Record of maximum atomic spin moments for crystals that contain oxygen

For 12 crystals that contain oxygen, the maximum atomic spin moments were calculated with PBEsol using Quantum ESPRESSO 7.5. The results are tabulated below. The mean atomic mass in the table was not calculated in these runs. It follows from the formula.

| crystal | mean atomic mass (u) | max. spin moment of an atom (μB) |
|---|---|---|
| Zr2Ni3Pb2O8 (I4/mmm) | 60.1 | 0.1 |
| La4FeCuO8 (Cmmm) | 57.4 | 2.5 |
| Ba2NbRuO6 (Fm-3m) | 56.5 | 0.6 |
| Sr3CoIrO6 (R-3c) | 55.5 | 2.6 |
| La3Al2FeO9 (Cmmm) | 44.7 | 1.1 |
| VRuO3 (R3c) | 40.0 | 0.9 |
| Mn3TeO6 (R3) | 38.8 | 3.9 |
| Ti2MnPdO6 (R3) | 35.3 | 3.6 |
| ZnNi2O4 (Imma) | 35.3 | 1.0 |
| Ni2CuO4 (spinel) | 35.0 | 0.2 |
| MgTi4CdO8 (F-43m) | 32.6 | 0.3 |
| Ni2P2O7 (P2_1/c) | 26.5 | 1.6 |

The maximum atomic spin moment ranged from 0.1 μB for Zr2Ni3Pb2O8 up to 3.9 μB for Mn3TeO6. Comparing the maximum atomic spin moment with the mean atomic mass gave no clear pattern for this set. The 4 crystals that contain nickel had a mean maximum atomic spin moment of 0.7 μB. The others had a mean of 1.9 μB.